# Density of states near the Fermi level and formation energy of crystals that contain tin

For 11 crystals that contain tin we computed the density of states near the Fermi level and formation energy with r2SCAN in VASP 6.6.1, and the results are collected in the table. The mean atomic mass in the table is not a result of the calculations but follows directly from the formula.

| crystal | structure | mean atomic mass (u) | DOS within 0.2 eV of the Fermi level (states/eV per atom) | formation energy (eV/atom) |
|---|---|---|---|---|
| In2CuAu4Sn | Pmm2 | 150.0 | 0.329 | -0.0897 |
| CuAu3Sn4 | P2/m | 141.2 | 0.320 | -0.0968 |
| Co3Au3Sn2 | R-3m | 125.6 | 0.534 | 0.1572 |
| CuAgSnBi | P3m1 | 124.8 | 0.360 | 0.0928 |
| Cd4SnTe5 | R-3m | 120.6 | 0.144 | -0.3841 |
| In2CuAuSn4 | P-3m1 | 120.6 | 0.341 | 0.0048 |
| PdSn4 | Ccce | 116.3 | 0.322 | -0.1654 |
| ZnSnSe2 | R-3m | 85.5 | 0.098 | -0.4327 |
| MnCuAgSnSe4 | I-4 | 82.6 | 0.039 | -0.4752 |
| Ni4SiSn3 | Pm | 77.4 | 0.303 | -0.1935 |
| Ca2NbSnO6 | I4/m | 38.8 | 0.614 | -2.7031 |

If you compare two crystals from the table, the one with the higher formation energy usually also has the higher mean atomic mass. An example that breaks the trend is Co3Au3Sn2, which has a higher formation energy than In2CuAu4Sn (0.1572 eV/atom and -0.0897 eV/atom) but a mean atomic mass that is lower (125.6 u and 150.0 u). The highest formation energy belongs to Co3Au3Sn2 (0.1572 eV/atom), the lowest formation energy to Ca2NbSnO6 (-2.7031 eV/atom).